All 7 films with (001) faces that contain sulfur in the table were calculated in CP2K with PBEsol, and the mean nearest-neighbour distance and band gap given are the resulting values.

```
crystal        crystal structure                     film  mean nearest-neighbour distance (Å)  band gap (eV)
YS(001)                        –   11 Å, Y at the surface                                 2.69            0.0
Li2Cu4S3(001)                  –   8 Å, Li at the surface                                 2.33            0.3
Cu4Ag2S3(001)                  –   8 Å, Ag at the surface                                 2.30            0.5
PbS(001)               rock salt                   15.0 Å                                 2.87            0.7
Cu4Au2S3(001)                  –   8 Å, Au at the surface                                 2.26            0.7
Cu2S(001)                      –   8 Å, Cu at the surface                                 2.21            0.9
SrS(001)                       –  15 Å, Sr at the surface                                 2.97            2.3
```

Across these crystals, the mean nearest-neighbour distance and the band gap do not appear to be related in any obvious way.